Films that contain scandium: ionisation energy, band gap and surface energy

The table below holds calculated values of ionisation energy, band gap and surface energy for 8 films that contain scandium. All of them come from r2SCAN runs in VASP 6.6.1.

| crystal | crystal structure | film | ionisation energy (eV) | band gap (eV) | surface energy (J/m²) |
|---|---|---|---|---|---|
| ScInN2(010) | C2/m | 6.5 Å | 4.5 | 0.545 | 2.2 |
| ScIn2Cu3O6(010) | C2/m | 4.9 Å | 4.6 | 0.921 | 1.1 |
| Sc2AlN3(001) | C2/m | 17.7 Å | 3.7 | 1.011 | 2.2 |
| Sc2SeC(11-20) | R3m | 5.6 Å | 3.7 | 1.039 | 0.8 |
| ScN(110) | zinc blende | 5.1 Å | 3.6 | 1.452 | 1.7 |
| Sc2InN3(010) | Immm | 6.9 Å | 4.1 | 1.545 | 1.2 |
| Sc3InN4(100) | I4/mmm | 9.0 Å | 4.1 | 1.652 | 1.2 |
| ScAlN2(010) | Cm | 5.1 Å | 4.5 | 2.381 | 1.9 |

The band gap peaks at 2.381 eV for ScAlN2(010) and bottoms out at 0.545 eV for ScInN2(010). The table reveals no clear link between the band gap and the ionisation energy.